Here we look at 11 films that contain sulfur. Their electron affinity, band gap and ionisation energy were calculated with LAK, using VASP 6.6.1, and are given in the table. The geometries were relaxed first, using r2SCAN, and then kept fixed for these calculations.

| crystal | crystal structure | film | electron affinity (eV) | band gap (eV) | ionisation energy (eV) |
|---|---|---|---|---|---|
| NaCrS2(11-20) | R-3m | 7.1 Å | 4.03 | 0.74 | 4.8 |
| Cd4PbS5(010) | C2/m | 7.8 Å | 3.99 | 1.30 | 5.3 |
| MgHg2S3(11-20) | P3m1 | 4.1 Å | 3.97 | 2.23 | 6.2 |
| Cd2TeS(11-20) | R3m | 8.7 Å | 3.89 | 1.90 | 5.8 |
| CdS(11-20) | wurtzite | 4.1 Å | 3.69 | 2.81 | 6.5 |
| Ag3PS4(100) | Pmn2_1 | 3.8 Å | 3.40 | 2.14 | 5.5 |
| KBiS2(11-20) | R-3m | 8.2 Å | 2.17 | 2.43 | 4.6 |
| BaCSNCl(010) | P2_1/m | 4.6 Å | 2.13 | 4.64 | 6.8 |
| RbYS2(11-20) | R-3m | 4.1 Å | 2.08 | 3.43 | 5.5 |
| Li2S(11-20) | P6_3/mmc | 3.9 Å | 1.69 | 3.29 | 5.0 |
| Na4SeS(101) | P4/mmm | 15.3 Å | 1.40 | 2.86 | 4.3 |

Most of the time, the crystals whose band gap is larger are the ones whose electron affinity is smaller. This does not hold for BaCSNCl(010) and Na4SeS(101), though: the band gap of BaCSNCl(010) is larger (4.64 eV compared with 2.86 eV), yet its electron affinity is larger than that of Na4SeS(101) (2.13 eV compared with 1.40 eV). The band gap is almost the same for CdS(11-20) (2.81 eV) and Na4SeS(101) (2.86 eV), while the electron affinity differs clearly: 3.69 eV against 1.40 eV.